**Mean nearest-neighbour distance, band gap and electron affinity of films that contain phosphorus**

In this section I turn to 11 films that contain phosphorus. Their mean nearest-neighbour distance, band gap and electron affinity, as listed below, come from calculations with r2SCAN that I carried out in GPAW.

```
crystal         crystal structure                    film  mean nearest-neighbour distance (Å)  band gap (eV)  electron affinity (eV)
BP(110)               zinc blende                   6.4 Å                                1.913            0.9                     5.1
ZnSiAsP(010)                   Cc                   7.7 Å                                2.297            0.9                     4.6
Al7As5P2(110)                   –  14 Å, P at the surface                                2.407            1.2                     4.4
GaP(110)              zinc blende                   9.7 Å                                2.351            1.3                     4.3
AlTlAsP(11-20)               P3m1                  12.3 Å                                2.454            0.8                     4.2
InP(11-20)               wurtzite                   6.3 Å                                2.525            1.5                     4.1
Al2SbP(11-20)                 R3m                   8.3 Å                                2.421            1.3                     4.1
Ga2AsP(11-20)                 R3m                   8.0 Å                                2.371            1.4                     4.0
Ga3As2P(010)                 Imm2                  11.8 Å                                2.393            1.3                     4.0
AlIn2As2P(010)               Imm2                  12.5 Å                                2.492            1.4                     3.8
SrCaPCl(110)               P4/mmm                   9.1 Å                                2.879            1.2                     2.3
```

The mean nearest-neighbour distance ranges from 1.913 Å for BP(110) to 2.879 Å for SrCaPCl(110). There is a tendency, though not a strict one, for the mean nearest-neighbour distance to decrease as the electron affinity increases. I note an exception in AlTlAsP(11-20) and Ga2AsP(11-20). Although AlTlAsP(11-20) has a larger electron affinity (4.2 eV) than Ga2AsP(11-20) (4.0 eV), its mean nearest-neighbour distance of 2.454 Å is larger than the 2.371 Å found for Ga2AsP(11-20). A further exception concerns InP(11-20) and Ga3As2P(010): InP(11-20) has the larger electron affinity (4.1 eV against 4.0 eV), yet its mean nearest-neighbour distance of 2.525 Å is larger than the 2.393 Å of Ga3As2P(010).